Using SIESTA and LDA, we calculated the band gap and electron affinity of 7 films with (010) faces that contain tellurium, and the table that follows lists them for each crystal. The structures entering these calculations come from an earlier relaxation with PBEsol.

```
crystal         crystal structure    film  band gap (eV)  electron affinity (eV)
Mg4TeSe3(010)                  Cm   6.5 Å            2.7                    3.41
Hg4TeSeS2(010)                 Cm   4.3 Å            1.6                    3.84
Cd3HgTe4(010)                  Cm  11.5 Å            1.3                    4.05
RbHfAgTe3(010)             P2_1/m   8.3 Å            1.1                    3.60
Ge3TeSeS(010)                  Cm   4.0 Å            0.8                    4.15
Ge2TeS(010)                    Cm   4.0 Å            0.8                    4.12
MnZnCdTe3(010)               Imm2   8.8 Å            0.4                    4.58
```

There is a general tendency in the table for the electron affinity to decrease as the band gap increases. You can see an exception in Hg4TeSeS2(010) and RbHfAgTe3(010): Hg4TeSeS2(010) has the larger band gap of the two, 1.6 eV compared with 1.1 eV, and still its electron affinity (3.84 eV) is larger than that of RbHfAgTe3(010) (3.60 eV). The electron affinity is largest for MnZnCdTe3(010), at 4.58 eV, and smallest for Mg4TeSe3(010), at 3.41 eV.